The table below lists the band gap, density and formation energy of 11 crystals that contain oxygen, as calculated with rev-vdW-DF2 in VASP 6.6.1.

| crystal | structure | band gap (eV) | density (g/cm³) | formation energy (eV/atom) |
|---|---|---|---|---|
| CuSn2O3 | P4/nmm | 0.000 | 5.74 | -1.1453 |
| ZnSiO3 | R3m | 0.000 | 4.42 | -1.8092 |
| Sn3SO6 | Cmcm | 2.467 | 4.73 | -1.4570 |
| GeSnO2 | Pma2 | 1.830 | 5.55 | -1.3257 |
| MgCu3O4 | P4mm | 0.000 | 4.70 | -1.0509 |
| MgGe2SnO5 | P3m1 | 0.000 | 4.54 | -1.5184 |
| InAuO | Pma2 | 0.000 | 8.94 | -0.3509 |
| V2Ge2O5 | P-3m1 | 0.000 | 5.04 | -1.7277 |
| AgAu3O8 | Amm2 | 0.000 | 8.62 | 0.0946 |
| CdGeO2 | Pnma | 1.668 | 5.95 | -1.1304 |
| GeSn7O8 | Cm | 1.300 | 6.09 | -1.3092 |

Comparing the columns shows that a higher density mostly accompanies a higher formation energy, even if the pattern has exceptions. A counterexample appears with MgCu3O4 and GeSnO2: with -1.0509 eV/atom against -1.3257 eV/atom, MgCu3O4 has the higher formation energy, and still its density is lower, at 4.70 g/cm³ compared with 5.55 g/cm³. Among all entries, InAuO shows the highest density and ZnSiO3 the lowest density, with values of 8.94 g/cm³ and 4.42 g/cm³ respectively.